For 7 crystals of three elements, the maximum zone-centre phonon frequency without LO shift and minimum direct gap were calculated with PBE+SOC using the unnamed code, and the results are given below.

\begin{tabular}{lrr}
\hline
crystal & max. phonon at Γ, no LO shift (cm⁻¹) & minimum direct gap (eV) \\
\hline
NaLiTe (P4/nmm) & 348.22 & 2.0 \\
Zn2SeS (P3m1) & 284.52 & 1.3 \\
Cd2SeS (P3m1) & 246.43 & 0.6 \\
Ca2SeS (P-6m2) & 220.06 & 2.8 \\
CsNaTe (P4/nmm) & 176.59 & 1.2 \\
NaCuTe (P4/nmm) & 156.70 & 0.4 \\
NaAgTe (P4/nmm) & 135.24 & 0.2 \\
\hline
\end{tabular}

For most crystals in the table, a higher maximum zone-centre phonon frequency without LO shift is accompanied by a larger minimum direct gap. An exception to this tendency is Zn2SeS: its maximum zone-centre phonon frequency without LO shift is higher than that of Ca2SeS (284.52 cm⁻¹ against 220.06 cm⁻¹), yet its minimum direct gap is smaller (1.3 eV against 2.8 eV). Among the listed crystals, the maximum zone-centre phonon frequency without LO shift of NaLiTe is highest and that of NaAgTe is lowest, with 348.22 cm⁻¹ and 135.24 cm⁻¹ respectively.